# Table of densities for crystals of two elements

For 14 crystals of two elements, the densities were computed with BLYP using VASP 6.6.1, and the results are collected in the following table. No calculation is involved in the mean atomic mass, which is determined by the formula.

```
crystal,density (g/cm³),mean atomic mass (u)
SiO2 (Imma),1.73,20.0
ScF3 (ReO3 type),2.47,25.5
KBr (rock salt),2.49,59.5
MgO (rock salt),3.45,20.2
ZnS (wurtzite),3.79,48.7
TiSi2 (Fddd),3.84,34.7
GaAs (zinc blende),4.76,72.3
ZrB (rock salt),5.54,51.0
CoO (CsCl type),6.66,37.5
HgSe (zinc blende),6.97,139.8
SnO2 (fluorite),7.08,50.2
AlRu (CsCl type),7.57,64.0
PbTe (CsCl type),7.91,167.4
PbSe (CsCl type),8.06,143.1
```

In general, the mean atomic mass is higher where the density is higher. Compare CoO and KBr: the density is higher for CoO (6.66 g/cm³ against 2.49 g/cm³), whereas the mean atomic mass of CoO is lower (37.5 u against 59.5 u). This does not follow the tendency. The lower density of KBr compared with CoO is explained by its volume per atom of 39.74 Å³, against 9.34 Å³, which outweighs its heavier atoms. The lowest density was calculated for SiO2, 1.73 g/cm³, whereas PbSe reaches the highest density in the set, 8.06 g/cm³. HgSe and SnO2 have nearly the same density (6.97 g/cm³ and 7.08 g/cm³) but clearly different mean atomic masses (139.8 u and 50.2 u).